# Computed net spin moment per atom and density of crystals that contain tungsten

VASP calculations at the PBE level provide the net spin moment per atom and density listed here for 8 crystals that contain tungsten.

| crystal | net moment per atom (μB) | density (g/cm³) |
|---|---|---|
| Ti3WO8 (Cmmm) | 0.048 | 5.75 |
| WMoO5 (Pmma) | 0.167 | 6.94 |
| NiWPb2O6 (I4/m) | 0.200 | 9.72 |
| CoRu2W (P-6m2) | 0.384 | 13.36 |
| FeCo2WP2 (Pmc2_1) | 0.446 | 9.97 |
| VWO4 (P2/c) | 0.500 | 7.51 |
| MnW (R-3m) | 0.767 | 13.94 |
| Fe3W2MoGe2 (Pmmm) | 0.808 | 11.53 |

Of all entries, Fe3W2MoGe2 has the largest net spin moment per atom, at 0.808 μB, and Ti3WO8 the smallest, at 0.048 μB. Where the density is higher, the net spin moment per atom tends to be larger too. One exception is CoRu2W: its density is higher than that of VWO4 (13.36 g/cm³ against 7.51 g/cm³), yet its net spin moment per atom is smaller (0.384 μB against 0.500 μB). The 4 crystals that contain oxygen have a mean net spin moment per atom of 0.229 μB, the others one of 0.601 μB. As is usual for PBE, the volumes here are likely slightly larger than measured and the densities slightly lower.